# Summary: maximum shift of a host atom, outward shift of the neighbours and defect formation energy of point defects in crystals that contain germanium

Using SevenNet with SevenNet-l3i5, I calculated the maximum shift of a host atom, outward shift of the neighbours and defect formation energy of 9 point defects in crystals that contain germanium, and these are the values.

\begin{tabular}{lrrrrr}
\hline
crystal & crystal structure & defect & max. shift of a host atom (Å) & mean outward shift of neighbours (Å) & defect formation energy (eV) \\
\hline
SrGe2PbO6 & P4/mmm & Ge vacancy, cell of 29 atoms & 0.848 & 0.3 & 4.5 \\
Li4GeO4 & Cmcm & Ge vacancy, cell of 35 atoms & 0.265 & 0.2 & 12.0 \\
Ge2SnN4 & P2\_1/m & Ge vacancy (site 1 of 2), cell of 27 atoms & 0.562 & 0.1 & 8.9 \\
GeSb2Te4 & R-3m & Te-on-Ge antisite, cell of 28 atoms & 0.100 & 0.1 & 0.2 \\
Ru4SiGe3 & R3 & Ge-on-Si antisite, cell of 32 atoms & 0.113 & 0.1 & 0.7 \\
ThGeSe & I4/mmm & Se vacancy, cell of 29 atoms & 0.128 & 0.1 & 3.1 \\
Si9Ge & Cm & Ge-on-Si antisite (site 7 of 9), cell of 30 atoms & 0.043 & 0.0 & 0.0 \\
W2MoSi4Ge2 & Fmm2 & Ge-on-Si antisite (next to 1 Ge, 3 Mo, 4 Si and 2 W), cell of 27 atoms & 0.021 & 0.0 & 0.6 \\
Si2GeO6 & C2 & O vacancy (site 1 of 3), cell of 35 atoms & 0.546 & -0.3 & 4.3 \\
\hline
\end{tabular}

The largest maximum shift of a host atom I found is that of the Ge vacancy in SrGe2PbO6 (0.848 Å). The smallest maximum shift of a host atom is that of the Ge-on-Si antisite in W2MoSi4Ge2 (0.021 Å). Most crystals with a larger maximum shift of a host atom also have a higher defect formation energy. The Ge vacancy in SrGe2PbO6 and the Ge vacancy in Li4GeO4 go against this. The Ge vacancy in SrGe2PbO6 has the larger maximum shift of a host atom of the two (0.848 Å against 0.265 Å), but its defect formation energy of 4.5 eV is lower than the 12.0 eV of the Ge vacancy in Li4GeO4. Averaged over the 3 crystals that contain oxygen, the maximum shift of a host atom is 0.553 Å, against 0.161 Å for the rest.